**Crystals of space group P-1 that contain selenium: calculated band gap, lattice parameter b and lattice parameter a**

All values of band gap, lattice parameter b and lattice parameter a in the table refer to 6 crystals of space group P-1 that contain selenium and were computed with VASP at the r2SCAN level.

| crystal | band gap (eV) | b (Å) | a (Å) |
|---|---|---|---|
| Pb8Te6SeS | 0.98 | 9.07 | 7.86 |
| WSnTe2Se2 | 0.00 | 7.86 | 7.14 |
| Pt4Se3S | 0.30 | 6.72 | 6.64 |
| Zn2PHSe5 | 2.11 | 8.02 | 6.54 |
| Na5H7Se4O18 | 4.24 | 7.24 | 5.92 |
| CuWSe4 | 0.00 | 6.19 | 5.52 |

The largest lattice parameter b in the table is found for Pb8Te6SeS, at 9.07 Å, and the smallest for CuWSe4, at 6.19 Å. The lattice parameter b and the lattice parameter a tend to increase together, so that crystals whose lattice parameter b is larger mostly show a larger lattice parameter a. For Zn2PHSe5 and WSnTe2Se2 the tendency does not hold. With 8.02 Å, the lattice parameter b of Zn2PHSe5 is larger than the 7.86 Å of WSnTe2Se2, yet its lattice parameter a, 6.54 Å, is smaller than 7.14 Å.